The table lists the elastic constant C12, longitudinal speed of sound and Young's modulus of 12 crystals that contain silver, as calculated with PBE in VASP 6.6.1.

<table>
<tr><th>crystal</th><th>structure</th><th>C12 (GPa)</th><th>longitudinal speed of sound (km/s)</th><th>Young's modulus (GPa)</th></tr>
<tr><td>KAgSnF6</td><td>F-43m</td><td>24</td><td>3.6</td><td>22.5</td></tr>
<tr><td>MgAgSb</td><td>P4/nmm</td><td>27</td><td>3.4</td><td>40.8</td></tr>
<tr><td>AgPb3</td><td>Cu3Au type</td><td>41</td><td>2.3</td><td>27.4</td></tr>
<tr><td>Ag2ClF</td><td>P4/mmm</td><td>42</td><td>3.0</td><td>16.9</td></tr>
<tr><td>LuAg</td><td>CsCl type</td><td>59</td><td>3.3</td><td>82.4</td></tr>
<tr><td>AgHgO</td><td>half-Heusler</td><td>63</td><td>3.0</td><td>26.8</td></tr>
<tr><td>LiAgO</td><td>I4/mmm</td><td>69</td><td>4.3</td><td>62.9</td></tr>
<tr><td>InAg3</td><td>Cu3Au type</td><td>73</td><td>3.3</td><td>56.9</td></tr>
<tr><td>AgSbO3</td><td>Fd-3m</td><td>90</td><td>5.7</td><td>160.9</td></tr>
<tr><td>NiAg3</td><td>Cu3Au type</td><td>98</td><td>3.9</td><td>81.4</td></tr>
<tr><td>TaNbAg2O6</td><td>R3</td><td>113</td><td>4.9</td><td>98.2</td></tr>
<tr><td>AgAu7</td><td>Fm-3m</td><td>123</td><td>3.1</td><td>74.6</td></tr>
</table>

A tendency is seen for the Young's modulus to rise with the elastic constant C12: a higher elastic constant C12 mostly goes with a higher Young's modulus. This tendency is not followed by InAg3 and LuAg. Although InAg3 has the higher elastic constant C12 (73 GPa, compared with 59 GPa for LuAg), its Young's modulus of 56.9 GPa is lower than the 82.4 GPa of LuAg. The Young's modulus ranges from 16.9 GPa for Ag2ClF to 160.9 GPa for AgSbO3. The 4 crystals that contain oxygen have a mean Young's modulus of 87.2 GPa. For the others, the mean is 50.4 GPa.